Table of defect formation energy and maximum shift of a host atom for aluminium vacancies

This entry gives defect formation energy and maximum shift of a host atom for 10 aluminium vacancies. The values come from MACE-MPA-0 calculations in MACE.

| crystal | crystal structure | defect | defect formation energy (eV) | max. shift of a host atom (Å) |
|---|---|---|---|---|
| Al2BAs3 | P3m1 | Al vacancy (site 2 of 2), cell of 23 atoms | 2.32 | 0.32 |
| AlCoNiRu | F-43m | Al vacancy, cell of 31 atoms | 3.08 | 0.22 |
| Al2NiCu | P4/mmm | Al vacancy, cell of 31 atoms | 1.43 | 0.18 |
| TiAl8Cu2Rh | P422 | Al vacancy, cell of 23 atoms | 0.11 | 2.32 |
| Al4InSb5 | R3m | Al vacancy (site 1 of 4), cell of 29 atoms | 1.61 | 0.26 |
| Zn3Al5Au4 | P-42m | Al vacancy (site 1 of 4), cell of 23 atoms | 1.47 | 0.05 |
| Mg2Al3GaO8 | C2/m | Al vacancy (4-fold site), cell of 27 atoms | 12.01 | 0.28 |
| Al3Ga2Sb5 | Cm | Al vacancy (site 2 of 3), cell of 29 atoms | 1.55 | 0.27 |
| Nb2Al3Ni | P6_3/mmc | Al vacancy, cell of 35 atoms | 2.42 | 0.19 |
| TaAl10Cu | R-3 | Al vacancy (next to 9 Al and 3 Cu), cell of 35 atoms | 0.56 | 0.09 |

In this table, defect formation energy and maximum shift of a host atom show no clear relation. Mean maximum shift of a host atom: 0.86 Å for the 3 crystals that contain copper, 0.23 Å for the rest.